All values of lattice parameter b, volume per atom and band gap in the table refer to 6 crystals of space group P1 that contain selenium and were computed with VASP at the PBE+D3(BJ) level.

```
crystal       b (Å)  volume per atom (Å³)  band gap (eV)
Li4H4SeSO10  5.5039                  10.6           4.25
In4SeS3      5.9297                  23.9           0.77
GaIn3Se4     6.1082                  25.1           0.76
Ga3InSe4     6.1707                  23.9           0.65
SeS          6.2234                  23.9           1.14
W4Se3S5      6.4044                  18.4           0.90
```

The lattice parameter b does not follow the band gap in any evident way across this set. The lattice parameter b ranges from 5.5039 Å for Li4H4SeSO10 to 6.4044 Å for W4Se3S5.